## Poisson's ratio, volume per atom and Debye temperature of crystals that contain cadmium, as calculated

For 12 crystals that contain cadmium we calculated the Poisson's ratio, volume per atom and Debye temperature with PET-OMat-S in UPET, and the table collects the results.

```
crystal	structure	Poisson's ratio	volume per atom (Å³)	elastic Debye temperature (K)
CdNi4HgO8	I-4m2	0.35	11.669	352.68
Mg7Zn2CdSe4S6	P1	0.33	24.175	288.09
ZnCdSn2As2P2	P1	0.27	26.235	269.79
Cd2Ge2As3P	C2	0.28	25.532	263.11
Al2GaCd3As3Se3	Cm	0.29	26.369	256.38
Mg2Cd2TeSe3	C2	0.34	29.982	199.26
ZnCdHgSe3	C222	0.33	27.966	190.10
MgZnCd2Te3Se	Pmm2	0.32	32.325	184.38
MgCdHg3Se5	Imm2	0.34	29.815	166.45
K4CdAs2	R-3m	0.28	39.565	163.64
CdAg2SnTe2Se2	Aem2	0.37	32.067	147.51
Cs4CdPb3Br12	Im-3m	0.33	41.291	128.30
```

If you sort by Debye temperature, the volume per atom tends to drop as you go along. It is a tendency, not a strict rule. Not every pair fits. For ZnCdSn2As2P2 the Debye temperature is 269.79 K and for Cd2Ge2As3P it is 263.11 K, so ZnCdSn2As2P2 is ahead there. Its volume per atom, however, is larger: 26.235 Å³ for ZnCdSn2As2P2, 25.532 Å³ for Cd2Ge2As3P.